Distance to the site's neighbours and change in volume per atom across point defects in crystals that contain nitrogen

The table lists distance to the site's neighbours and change in volume per atom for 16 point defects in crystals that contain nitrogen. All values were calculated with PET-OMAD-S in UPET.

```
crystal   crystal structure                                             defect  mean distance to neighbours (Å)  change in volume (%)
Al2InN3                P3m1                         Ga-doped, cell of 36 atoms                             1.99                  0.44
Ge3N4                P6_3/m                         Pt-doped, cell of 28 atoms                             2.00                 -0.38
TiN                  I4/mmm  6.25% C, −0.75% biaxial strain in the (001) plane                             2.07                  0.19
Hf2Ti2CN                 Pm                                              25% V                             2.07                 -4.71
AlIn5N6                P3m1                         Sn-doped, cell of 36 atoms                             2.08                 -0.07
TaW5N6                 P3m1                                            5.56% O                             2.11                 -0.44
ZrTiN2                 P3m1                                            16.7% C                             2.15                  1.08
Ti5C2N3                C2/m                                            16.7% B                             2.16                  1.81
NbN               NiAs type                         Ta-doped, cell of 36 atoms                             2.18                 -0.01
ZrTi2N3              I4/mmm                         Sn-doped, cell of 30 atoms                             2.21                  2.16
TaNbCN                 P3m1                          B-doped, cell of 36 atoms                             2.28                  0.96
WN                  WC type                          O-doped, cell of 36 atoms                             2.30                  0.74
TaMoCN                P-6m2                          P-doped, cell of 32 atoms                             2.32                  3.06
Hf2Ti3N5             I4/mmm                          S-doped, cell of 50 atoms                             2.38                  1.97
NbMo3CN3               P3m1                         Se-doped, cell of 32 atoms                             2.39                  4.30
ZrHfN2                P-6m2                                            4.17% P                             2.42                  2.23
```

ZrHfN2 with 4.17% P has the largest distance to the site's neighbours, at 2.42 Å. Ga-doped Al2InN3 has the smallest, at 1.99 Å. There is a tendency here. A larger change in volume per atom mostly means a larger distance to the site's neighbours. The tendency does not hold for Ga-doped Al2InN3 and TaW5N6 with 5.56% O. The change in volume per atom is 0.44 % for Ga-doped Al2InN3 and -0.44 % for TaW5N6 with 5.56% O. The distance to the site's neighbours is 1.99 Å for Ga-doped Al2InN3 and 2.11 Å for TaW5N6 with 5.56% O, so smaller for Ga-doped Al2InN3.